The defect formation energy and maximum shift of a host atom given here for 11 point defects in crystals that contain chlorine are calculated values (PBE, the unnamed code).

| crystal | crystal structure | defect | defect formation energy (eV) | max. shift of a host atom (Å) |
|---|---|---|---|---|
| Sn6As3I2Cl | C2/m | I vacancy, cell of 35 atoms | 1.657 | 0.417 |
| Ba3CaCl4F4 | I4mm | Ba vacancy (site 1 of 2), cell of 23 atoms | 8.833 | 1.913 |
| CsRbNi2Cl6 | P-6m2 | F interstitial, cell of 31 atoms | −0.762 | 1.552 |
| Cd2AgCCl | P4mm | Cl interstitial, cell of 31 atoms | 1.313 | 0.853 |
| Ag4Br3Cl | Pm-3m | H interstitial, cell of 33 atoms | 1.422 | 0.984 |
| KSn2Cl5 | I4/mcm | Cl vacancy (1-fold site), cell of 31 atoms | 2.697 | 0.689 |
| YZrCl2 | – | Cl vacancy (next to 3 Y), sheet, cell of 35 atoms | 3.223 | 0.062 |
| Cs2Tl2Cl3F3 | R3m | Cs vacancy (12-fold site), cell of 29 atoms | 4.962 | 0.315 |
| RbTl5BrCl5 | Pmmm | Br-on-Cl antisite (site 1 of 3), cell of 24 atoms | 0.224 | 0.067 |
| CoCl2 | – | Cl vacancy, sheet, cell of 35 atoms | 1.814 | 0.275 |
| CaClF | P6_3/mmc | Ca vacancy, cell of 23 atoms | 10.717 | 0.348 |

Within this table, the maximum shift of a host atom cannot be inferred from the defect formation energy. The two show no clear trend. Averaged over the 3 crystals that contain fluorine, the defect formation energy is 8.171 eV, while the other crystals give a mean of 1.448 eV. With 10.717 eV, the defect formation energy of the Ca vacancy in CaClF is the highest in the set. With −0.762 eV, that of the F interstitial in CsRbNi2Cl6 is the lowest. The pure elements serve as the reference for exchanged atoms, and all defects are neutral.